# Substitution energy and distance to the site's neighbours for a set of lead-doped crystals

The table below gives the substitution energy and distance to the site's neighbours of 10 lead-doped crystals, calculated with PBEsol in the unnamed plane-wave code.

| crystal | crystal structure | defect | substitution energy (eV) | mean distance to neighbours (Å) |
|---|---|---|---|---|
| Hf3Ti3C2N4 | Cm | Pb-doped, cell of 36 atoms | 7.646 | 2.410 |
| AlAgO2 | Pna2_1 | Pb-doped, cell of 32 atoms | 6.343 | 2.162 |
| TaAs | I4_1md | Pb-doped, cell of 36 atoms | 3.373 | 2.737 |
| AlPt3 | Cu3Au type | Pb-doped, cell of 32 atoms | 2.635 | 2.839 |
| AlGa3As2P2 | Cm | Pb-doped, cell of 32 atoms | 2.068 | 2.705 |
| ThGa2 | P6/mmm | Pb-doped, −0.75% biaxial strain in the (0001) plane, cell of 24 atoms | 1.821 | 2.577 |
| Al2In3As5 | R3m | Pb-doped, cell of 40 atoms | 1.294 | 2.737 |
| Al4Ga2Sb5As | P3m1 | Pb-doped, cell of 48 atoms | 1.228 | 2.897 |
| Mg2InAgTe4 | I-42m | Pb-doped, cell of 40 atoms | 0.997 | 2.992 |
| Ba5Ga5Sn | P-6m2 | Pb-doped, cell of 44 atoms | 0.211 | 3.490 |

The largest distance to the site's neighbours belongs to Pb-doped Ba5Ga5Sn (3.490 Å), and the smallest distance to the site's neighbours to Pb-doped AlAgO2 (2.162 Å). The distance to the site's neighbours and the substitution energy tend to move in opposite directions: crystals with a larger distance to the site's neighbours mostly show a lower substitution energy. For Pb-doped TaAs and Pb-doped ThGa2 the tendency is reversed. The distance to the site's neighbours is 2.737 Å for Pb-doped TaAs and 2.577 Å for Pb-doped ThGa2, while the substitution energy is 3.373 eV and 1.821 eV, so that the substitution energy of Pb-doped TaAs is higher despite its larger distance to the site's neighbours.

All defects considered here are neutral. Their energies are given for atoms exchanged with the pure elements.